Crystals that contain sodium: transverse speed of sound, static permittivity and birefringence

Below are 7 crystals that contain sodium with their transverse speed of sound, static permittivity and birefringence. We computed them with r2SCAN, using the unnamed code.

```
crystal            transverse speed of sound (km/s)  static relative permittivity  birefringence, extraordinary less ordinary index
NaNbO3 (R3c)                                   3.39                            39                                             -0.08
NaLiNb2O6 (R3)                                 3.10                            34                                             -0.08
K2Na3Cl5 (I4/mmm)                              2.49                             8                                             -0.01
NaTaO3 (R3c)                                   3.38                            91                                              0.00
NaLiTe (P4/nmm)                                2.13                            10                                             -0.04
K2NaSbS4 (I-42m)                               1.65                             8                                              0.02
NaNbO3 (R-3)                                   3.20                            14                                             -0.38
```

Crystals with a higher transverse speed of sound mostly have a higher static permittivity as well. NaNbO3 (R3c) is an exception. Its transverse speed of sound is higher than that of NaTaO3 (3.39 km/s against 3.38 km/s), but its static permittivity is lower (39 against 91). NaNbO3 (R3c) has the highest transverse speed of sound, at 3.39 km/s. K2NaSbS4 has the lowest transverse speed of sound, at 1.65 km/s.